## Elastic constant C12 and volume per atom of crystals that contain oxygen

This table holds calculated elastic constant C12 and volume per atom for 8 crystals that contain oxygen. The method was SevenNet-l3i5, and the program SevenNet.

```
crystal     structure  C12 (GPa)  volume per atom (Å³)
SnO2           P3_221      10.86                 18.01
Ba2ScSbO6      P4/mmm      70.55                 14.49
Sr2CaHf3O9     P4/mmm      77.16                 14.07
Ba2TiRuO6      P4/mmm     114.51                 13.24
BaHfFe2O6          R3      93.54                 12.91
GaCuO2           P3m1      91.05                 12.30
ZrO2         fluorite     118.29                 11.38
ZrHfGe2O8         I-4     169.08                 10.71
```

Among these crystals the elastic constant C12 is highest for ZrHfGe2O8 (169.08 GPa) and lowest for SnO2 (10.86 GPa). The data indicate that a lower elastic constant C12 is usually found alongside a larger volume per atom. Against the tendency, Ba2TiRuO6 shows a larger volume per atom than GaCuO2 (13.24 Å³ against 12.30 Å³) together with a higher elastic constant C12 (114.51 GPa against 91.05 GPa).